Calculated values only: distance to the site's neighbours and change in volume per atom of 18 point defects in crystals that contain carbon, obtained with UPET at the PET-OMat-S level.

| crystal | crystal structure | defect | mean distance to neighbours (Å) | change in volume (%) |
|---|---|---|---|---|
| C | R-3m | 6.25% P, +0.5% biaxial strain in the (111) plane | 1.67 | 3.2 |
| Y2C3N6 | C2/m | 8.33% As | 1.81 | 29.4 |
| K2PtC2 | P-3m1 | Cu-doped, cell of 30 atoms | 1.89 | -0.9 |
| Si7SnC8 | Cm | 12.5% N | 1.97 | -1.1 |
| Si4PbC5 | P3m1 | B-doped, cell of 30 atoms | 1.98 | 1.5 |
| TiNbAlC | P-3m1 | W-doped, cell of 32 atoms | 2.11 | -0.5 |
| NbC | rock salt | Ta-doped, cell of 32 atoms | 2.23 | -0.1 |
| Si3GeC2 | Pm | P-doped, cell of 24 atoms | 2.25 | -1.0 |
| Nb2C | CdI2 type | Zr-doped, cell of 27 atoms | 2.26 | 0.9 |
| Si4Ge2SnC3 | R3m | P-doped, cell of 30 atoms | 2.27 | -0.8 |
| Cr3C2 | Pnma | 12.5% P | 2.28 | 4.7 |
| Sc4C3 | I-43d | In-doped, cell of 28 atoms | 2.30 | 0.4 |
| Zr3HfCN3 | Amm2 | Pb-doped, cell of 32 atoms | 2.51 | 2.9 |
| Zr2CN | R-3m | Cl-doped, cell of 32 atoms | 2.53 | 2.2 |
| MgBC | P-6m2 | 25% Cl | 2.53 | 24.8 |
| Ge7C | Cm | 14.3% Al | 2.55 | -0.1 |
| Na2Sr2CS | P-6 | Cl-doped, cell of 36 atoms | 3.20 | 1.6 |
| Zr4CdSnC2 | P-6m2 | Bi-doped, cell of 32 atoms | 3.25 | 0.4 |

The change in volume per atom ranges from -1.1 % for Si7SnC8 with 12.5% N to 29.4 % for Y2C3N6 with 8.33% As. For these entries, change in volume per atom and distance to the site's neighbours appear unrelated. Mean change in volume per atom: 11.5 % for the 3 crystals that contain nitrogen, 2.2 % for all others.